Here we compare 18 films that contain calcium. We calculate their surface energy and mean nearest-neighbour distance with PET-MAD-S 1.6, using UPET.

```
crystal           crystal structure    film  surface energy (J/m²)  mean nearest-neighbour distance (Å)
CaBi2(001)                     Cmcm   6.8 Å                  0.646                                 3.23
CaLiMg2(110)                 P4/mmm   5.1 Å                  0.518                                 3.15
CaMg2Bi2(11-20)               P-3m1   4.7 Å                  0.542                                 2.92
CaMg2Sb2(0001)                P-3m1   7.5 Å                  0.590                                 2.87
Ca2ZnAg(010)                   Amm2   4.0 Å                  0.716                                 2.82
CaZnCdSb2(11-20)               P3m1   6.8 Å                  0.585                                 2.79
CaAgAs(11-20)              P6_3/mmc   6.6 Å                  0.939                                 2.70
CaCd2As2(11-20)               P-3m1   4.5 Å                  0.689                                 2.69
Ca2MgZnPd(100)                 Imm2   4.4 Å                  0.790                                 2.68
CaCdAsCl(11-20)               P-6m2   7.0 Å                  0.290                                 2.63
CaZn2As2(11-20)               P-3m1   8.4 Å                  0.749                                 2.56
CaLiGaAs2(11-20)               P3m1   8.3 Å                  0.647                                 2.53
CaMg2Sn2S5(100)              I4/mmm   4.0 Å                  0.352                                 2.53
Ca2NCl(11-20)                  R-3m  10.9 Å                  1.046                                 2.44
Ba2CaF6(11-20)                P-3m1   4.2 Å                  0.444                                 2.37
CaF2(111)                  fluorite  15.6 Å                  0.500                                 2.35
Ca4ZnO5(110)                   I4/m   5.3 Å                  1.316                                 2.13
CaGeN2(110)                   I-42d   5.7 Å                  1.406                                 1.96
```

The surface energy does not follow the mean nearest-neighbour distance in any clear way across these crystals. For Ca2MgZnPd(100) and CaCdAsCl(11-20), the mean nearest-neighbour distance is almost equal at 2.68 Å and 2.63 Å, whereas the surface energy comes to 0.790 J/m² and 0.290 J/m².